Calculated volume per atom, minimum optical phonon frequency, density and maximum zone-centre phonon frequency without LO shift of crystals of space group P3m1 that contain nitrogen

For 6 crystals of space group P3m1 that contain nitrogen, the table gives the volume per atom, minimum optical phonon frequency, density and maximum zone-centre phonon frequency without LO shift as calculated with PET-OMat-S in UPET.

<table>
<tr><th>crystal</th><th>volume per atom (Å³)</th><th>min. optical phonon at Γ (cm⁻¹)</th><th>density (g/cm³)</th><th>max. phonon at Γ, no LO shift (cm⁻¹)</th></tr>
<tr><td>In8Sb3As4N</td><td>30.4</td><td>19</td><td>5.45</td><td>463.4</td></tr>
<tr><td>Ga8Sb3As4N</td><td>24.6</td><td>-48</td><td>5.22</td><td>549.3</td></tr>
<tr><td>Al8Sb3As4N</td><td>24.1</td><td>-146</td><td>3.85</td><td>691.6</td></tr>
<tr><td>In3P2N</td><td>22.8</td><td>45</td><td>5.10</td><td>472.4</td></tr>
<tr><td>InBSbN</td><td>17.8</td><td>68</td><td>6.09</td><td>811.6</td></tr>
<tr><td>B8Sb3As4N</td><td>14.8</td><td>-307</td><td>5.38</td><td>873.9</td></tr>
</table>

The volume per atom and the maximum zone-centre phonon frequency without LO shift tend to move in opposite directions across the table. The tendency does not hold for Ga8Sb3As4N and In3P2N: the volume per atom of Ga8Sb3As4N is larger (24.6 Å³ against 22.8 Å³), but its maximum zone-centre phonon frequency without LO shift, 549.3 cm⁻¹, is higher than that of In3P2N, 472.4 cm⁻¹. Of the crystals listed, B8Sb3As4N has the highest maximum zone-centre phonon frequency without LO shift, at 873.9 cm⁻¹, and In8Sb3As4N the lowest maximum zone-centre phonon frequency without LO shift, at 463.4 cm⁻¹. In the series B8Sb3As4N 873.9 cm⁻¹, Al8Sb3As4N 691.6 cm⁻¹, Ga8Sb3As4N 549.3 cm⁻¹, In8Sb3As4N 463.4 cm⁻¹, one element descends its group and the maximum zone-centre phonon frequency without LO shift declines steadily. A negative entry in the table of phonon frequencies stands for an imaginary frequency and indicates that the structure is unstable in this form.